Using UPET at the PET-MAD-S 1.6 level, the transverse speed of sound, formation energy and volume per atom were computed for 11 crystals that contain aluminium, and the table below reports them. Some of these crystals exist only on paper, and calculations like these cannot show whether all of them can be made.

| crystal | structure | transverse speed of sound (km/s) | formation energy (eV/atom) | volume per atom (Å³) |
|---|---|---|---|---|
| Al3In3Sb5P | P3m1 | 2.241 | -0.230 | 30.5 |
| Mg5AlIn | C2/m | 2.934 | -0.064 | 22.0 |
| Y3AlCdS7 | P6_3 | 2.898 | -1.896 | 21.3 |
| AlGa3P4 | P-4m2 | 3.643 | -0.575 | 20.3 |
| Zr2TiAl | P4/mmm | 2.396 | -0.189 | 20.0 |
| AlGaS3 | Cm | 3.315 | -0.996 | 19.1 |
| NaZn3Al | P6/mmm | 1.977 | -0.014 | 17.3 |
| TiTaAl2 | P4/mmm | 2.580 | -0.371 | 16.3 |
| Al4CuW | Cmme | 1.873 | 0.047 | 16.1 |
| Al3GaF12 | Im-3m | 4.777 | -3.617 | 12.1 |
| ScAl2GaN4 | Pm | 4.688 | -1.412 | 11.6 |

- For most pairs of crystals in the table, the one whose formation energy is higher has the lower transverse speed of sound.
- One exception is AlGa3P4 compared with Y3AlCdS7. Although the formation energy of AlGa3P4 is higher, at -0.575 eV/atom against -1.896 eV/atom, its transverse speed of sound of 3.643 km/s is higher than the 2.898 km/s of Y3AlCdS7.
- A mean transverse speed of sound of 4.106 km/s is found for the 4 crystals that contain gallium, and one of 2.414 km/s for the remaining crystals.